The band gap and electron affinity of 9 films that contain oxygen were computed with PBE. VASP 6.6.1 was used for all runs, and the table shows the results.

| crystal | crystal structure | film | band gap (eV) | electron affinity (eV) |
|---|---|---|---|---|
| Mg3ZnO4(11-20) | P3m1 | 6.6 Å | 2.3 | 3.16 |
| LuYV2O8(100) | I-4m2 | 3.6 Å | 3.2 | 3.85 |
| TiSnPb2O6(100) | I4/m | 8.5 Å | 1.7 | 4.10 |
| LaNO4(110) | I4_1/amd | 5.0 Å | 2.9 | 3.25 |
| NbNO(110) | I4_1md | 4.2 Å | 1.1 | 4.48 |
| BiSbO4(010) | Cmmm | 7.4 Å | 1.6 | 4.52 |
| FeSiO3(001) | C2/c | 5.0 Å | 0.5 | 4.77 |
| GeO2(100) | Pbcn | 6.6 Å | 1.9 | 6.51 |
| Mg5ZnO6(100) | C2/m | 19.2 Å | 3.1 | 1.94 |

At the top of the range in electron affinity is GeO2(100), with 6.51 eV. At the bottom is Mg5ZnO6(100), with 1.94 eV. The electron affinity and the band gap tend to move in opposite directions. A larger electron affinity usually comes with a smaller band gap. Compare GeO2(100) with NbNO(110). The electron affinity is 6.51 eV for GeO2(100) and 4.48 eV for NbNO(110). The band gap is 1.9 eV for GeO2(100) and 1.1 eV for NbNO(110), so it is larger for the crystal with the larger electron affinity.